**Calculated lattice parameter a and minimum optical phonon frequency of crystals of space group Pmm2 that contain phosphorus**

The lattice parameter a and minimum optical phonon frequency shown below were not measured but calculated, with PBEsol in SIESTA 5.4.2, for 7 crystals of space group Pmm2 that contain phosphorus.

```
crystal  a (Å)  min. optical phonon at Γ (cm⁻¹)
CuAsPI   3.423                            -27.0
AuAsPI   3.856                             24.7
GaInSbP  4.216                             52.5
GaInAsP  4.074                             65.0
AlGaSbP  4.113                             72.7
AlInAsP  4.088                             77.0
InBAsP   3.605                             84.4
```

The minimum optical phonon frequency and the lattice parameter a do not seem to follow each other in any clear way for the crystals listed. If we separate the crystals that contain gallium from the others, we find a mean lattice parameter a of 4.134 Å for these 3 and 3.743 Å for the remaining ones.

In this table a negative phonon frequency should be read as an imaginary one. When a structure has an imaginary frequency, it is not stable in this form.